### Crystals that contain tin: calculated band gap and effective electron mass

For 9 crystals that contain tin I calculated the band gap and effective electron mass with WC, using SIESTA 5.4.2. The results are in the table. The crystal structures had been relaxed with PBE before these calculations. Unlike the other columns, the mean atomic mass came from the formula alone.

```
crystal	band gap (eV)	electron mass (mₑ)	mean atomic mass (u)
Si2GeSnO8 (Amm2)	1.6	0.293	31.29
SiGeSnO6 (P2)	2.6	0.495	35.05
Ca2TiSnO6 (Pmm2)	2.3	0.640	34.27
BaTi2SnO6 (P4mm)	1.2	0.850	44.78
Ba2ZrSnO6 (P4/mmm)	2.7	0.385	58.06
Ge2SnTe2S (Cm)	0.6	0.244	91.87
CaSnO3 (cubic perovskite)	1.0	0.177	41.36
ZnSnO3 (C2/m)	1.5	0.247	46.42
BaCaSn2O6 (P4/mmm)	0.5	0.137	51.08
```

In terms of effective electron mass, BaTi2SnO6 was at the top with 0.850 mₑ and BaCaSn2O6 at the bottom with 0.137 mₑ. There was a general tendency for a larger effective electron mass to go with a larger band gap.

One exception was BaTi2SnO6: its effective electron mass was larger than that of Ba2ZrSnO6 (0.850 mₑ against 0.385 mₑ), yet its band gap was smaller (1.2 eV against 2.7 eV). With almost equal effective electron mass, 0.244 mₑ for Ge2SnTe2S and 0.247 mₑ for ZnSnO3, the two still differed clearly in band gap, 0.6 eV against 1.5 eV.